Gathered in the table are 10 point defects in crystals that contain niobium, together with their defect formation energy and gap between filled and empty levels as calculated with Quantum ESPRESSO 7.5 using PBEsol.

```
crystal    crystal structure                                                                                         defect  defect formation energy (eV)  gap between filled and empty levels (eV)
TaNb3N4                 Pmm2                                              Ta-on-Nb antisite (site 1 of 3), cell of 32 atoms                           0.0                                     0.000
LiNbS2              P6_3/mmc                                                                    S vacancy, cell of 31 atoms                           3.9                                     0.411
NbP                   I4_1md                                                              Li interstitial, cell of 37 atoms                           0.9                                     0.000
NbAlO4              P2_12_12                                            O vacancy (next to 1 Al and 2 Nb), cell of 23 atoms                           6.3                                     0.120
TaNbAs2                 Imm2  As vacancy (next to 2 Nb and 4 Ta), −2.4% biaxial strain in the (001) plane, cell of 35 atoms                           4.0                                     0.000
LaYNb2O8                  C2                                               Y-on-Nb antisite (site 1 of 2), cell of 24 atoms                           3.7                                     0.000
YNbO4                   C2/c                                                             Y-on-Nb antisite, cell of 24 atoms                           3.6                                     0.109
K3Ta2NbO9             P4/mmm                                                            Nb-on-Ta antisite, cell of 30 atoms                           0.7                                     1.586
K2TaNbO6                Amm2                                                               O interstitial, cell of 31 atoms                           1.6                                     1.853
Ba3NbAlO7               I4mm                                                              Li interstitial, cell of 25 atoms                           0.5                                     0.000
```

The highest defect formation energy in the set belongs to the O vacancy in NbAlO4 (6.3 eV), and the lowest to the Ta-on-Nb antisite in TaNb3N4 (0.0 eV). The gaps between filled and empty levels do not follow the defect formation energies in any recognisable way across these crystals. The energies of the defects, all of which are neutral, are given for the exchange of atoms with the pure elements.